Here we have 11 crystals of space group R3, and for each of them the minimum direct gap and effective electron mass as calculated with LDA. The calculations were run in SIESTA. Before these calculations, the structures had been relaxed with a different method, PBEsol.

```
crystal    minimum direct gap (eV)  electron mass (mₑ)
Sc3AlO6                      4.364               2.352
HfTiMn2O6                    1.312               2.146
Sc3GaO6                      4.298               1.701
Mg2TiGeO6                    3.236               1.273
ZnSnBi2O6                    3.197               1.054
Li2NbBiO6                    1.556               0.633
TiMn2SnO6                    0.674               0.428
MgZnGe2O6                    3.075               0.273
ScIn3O6                      2.192               0.263
Pt4SbP7                      1.276               0.199
AlIn2N3                      0.783               0.118
```

No crystal in the table exceeds Sc3AlO6 in minimum direct gap, which reaches 4.364 eV there, and none falls below TiMn2SnO6, at 0.674 eV. The effective electron mass and the minimum direct gap tend to move together. A larger effective electron mass usually comes with a larger minimum direct gap, but not in every case. The tendency does not always hold. For HfTiMn2O6 the effective electron mass is 2.146 mₑ, for ZnSnBi2O6 it is 1.054 mₑ. The minimum direct gap of HfTiMn2O6 is 1.312 eV, which is smaller than the 3.197 eV of ZnSnBi2O6. We see the same kind of departure with Li2NbBiO6 and MgZnGe2O6. Here the effective electron mass is larger for Li2NbBiO6 (0.633 mₑ) than for MgZnGe2O6 (0.273 mₑ), and still the minimum direct gap of Li2NbBiO6 is smaller, at 1.556 eV as opposed to 3.075 eV for MgZnGe2O6. The 3 crystals that contain scandium have a mean minimum direct gap of 3.618 eV, the others one of 1.889 eV.